**Table of band gap and electron affinity for films that contain arsenic**

Below are PBE+D4 values of band gap and electron affinity for 8 films that contain arsenic, all calculated with CP2K.

```
crystal           crystal structure                     film  band gap (eV)  electron affinity (eV)
Cd2SbAs(010)                      –   8 Å, Sb at the surface          0.472                   3.720
CdAs(010)                         –   8 Å, As at the surface          0.646                   3.726
Cd2BiAs(010)                      –   8 Å, Bi at the surface          0.269                   3.747
In5As2P3(110)                     –  10 Å, As at the surface          0.917                   3.818
Cd2AsP(010)                       –    8 Å, P at the surface          0.650                   3.928
AlGaInAs3(11-20)               P3m1                    8.2 Å          1.124                   3.933
B2SbAs(11-20)                   R3m                    3.5 Å          1.018                   3.935
Al2GaAs3(010)                  Imm2                   18.1 Å          1.043                   4.000
```

Al2GaAs3(010) has the largest electron affinity (4.000 eV) and Cd2SbAs(010) the smallest electron affinity (3.720 eV). The band gap is usually larger where the electron affinity is larger. The trend does not hold for Cd2BiAs(010) and Cd2SbAs(010), among others: Cd2BiAs(010) has the larger electron affinity of the two (3.747 eV against 3.720 eV) but a smaller band gap (0.269 eV against 0.472 eV). The mean electron affinity is 3.780 eV among the 4 crystals that contain cadmium and 3.921 eV among the rest.